## Crystals of space group Cm compared by Poisson's ratio, Young's modulus and volume per atom

This table covers 15 crystals of space group Cm. For each, it gives the Poisson's ratio, Young's modulus and volume per atom, calculated with PET-OMat-S+D3(BJ) in UPET.

| crystal | Poisson's ratio | Young's modulus (GPa) | volume per atom (Å³) |
|---|---|---|---|
| AlGa3In2N6 | 0.273 | 216.40 | 12.63 |
| Sc2Al2GaInN6 | 0.329 | 161.66 | 12.64 |
| AlGa2In2AsP4 | 0.273 | 98.17 | 22.64 |
| Al2In4As3P3 | 0.291 | 80.79 | 25.01 |
| Al2GaInSbAsP2 | 0.310 | 72.32 | 24.07 |
| W2Mo2Te3S5 | 0.264 | 66.39 | 20.89 |
| ScSb3Te2Se4 | 0.263 | 51.91 | 27.20 |
| Sn3SeS5 | 0.263 | 49.73 | 23.41 |
| Al2Ga4Se3S3 | 0.249 | 48.26 | 22.98 |
| Ga2In4TeSe5 | 0.259 | 39.52 | 28.57 |
| As4P3I3 | 0.284 | 37.22 | 25.36 |
| In4Bi2Te8Se | 0.345 | 33.11 | 30.70 |
| HgSnSe2 | 0.293 | 31.56 | 26.70 |
| Mg5PbTe2Se4 | 0.369 | 27.56 | 29.23 |
| RbKSe3 | 0.268 | 24.80 | 31.25 |

The volume per atom largely runs against the Young's modulus. Crystals with a higher Young's modulus mostly show a smaller volume per atom. Compare Al2In4As3P3 with Al2Ga4Se3S3. The Young's modulus of Al2In4As3P3 is higher, at 80.79 GPa against 48.26 GPa. But its volume per atom is larger, at 25.01 Å³ against 22.98 Å³. AlGa3In2N6 has the highest Young's modulus, 216.40 GPa. RbKSe3 has the lowest Young's modulus, 24.80 GPa.